We calculated the maximum shift of a host atom, maximum atomic spin moment and outward shift of the neighbours of 10 point defects in crystals that contain arsenic with r2SCAN, using VASP, and collect the results here.

| crystal | crystal structure | defect | max. shift of a host atom (Å) | max. spin moment of an atom (μB) | mean outward shift of neighbours (Å) |
|---|---|---|---|---|---|
| GaAlAs2 | R3m | As-on-Ga antisite (site 2 of 2), cell of 32 atoms | 0.177 | 0.0 | 0.13 |
| AlGaIn2As4 | R3m | As-on-In antisite (site 1 of 2), cell of 32 atoms | 0.037 | 0.0 | 0.00 |
| Al4SbAs2P | I-4 | As vacancy (site 2 of 2), cell of 31 atoms | 0.251 | 0.0 | -0.18 |
| In2AsP | P-4m2 | As vacancy, cell of 31 atoms | 0.419 | 0.1 | -0.30 |
| In4AsP3 | P-43m | P vacancy, cell of 31 atoms | 0.380 | 0.1 | -0.25 |
| Al3AsP2 | P3m1 | As vacancy, cell of 23 atoms | 0.237 | 0.1 | -0.18 |
| Al7As6P | R3m | As vacancy (site 6 of 6), cell of 41 atoms | 0.418 | 0.1 | -0.26 |
| Ga2AsP | P-4m2 | As vacancy, cell of 31 atoms | 0.221 | 0.1 | -0.17 |
| Al3As2P | I-4m2 | Al-on-As antisite, cell of 30 atoms | 0.143 | 0.2 | 0.10 |
| Ga3AsP2 | Cm | Ga vacancy (site 4 of 6), cell of 35 atoms | 0.238 | 0.2 | -0.14 |

Of all the crystals listed, the As vacancy in In2AsP has the largest maximum shift of a host atom (0.419 Å) and the As-on-In antisite in AlGaIn2As4 the smallest (0.037 Å). Crystals with a larger outward shift of the neighbours mostly have a smaller maximum shift of a host atom, though the trend is not strict. The trend does not hold for the As-on-Ga antisite in GaAlAs2 and the As-on-In antisite in AlGaIn2As4. With 0.13 Å against 0.00 Å, the As-on-Ga antisite in GaAlAs2 has the larger outward shift of the neighbours, and still its maximum shift of a host atom, at 0.177 Å, is larger than that of the As-on-In antisite in AlGaIn2As4, at 0.037 Å. If we split the table, the 4 crystals that contain gallium come to a mean maximum shift of a host atom of 0.168 Å, compared with 0.308 Å for the remaining ones.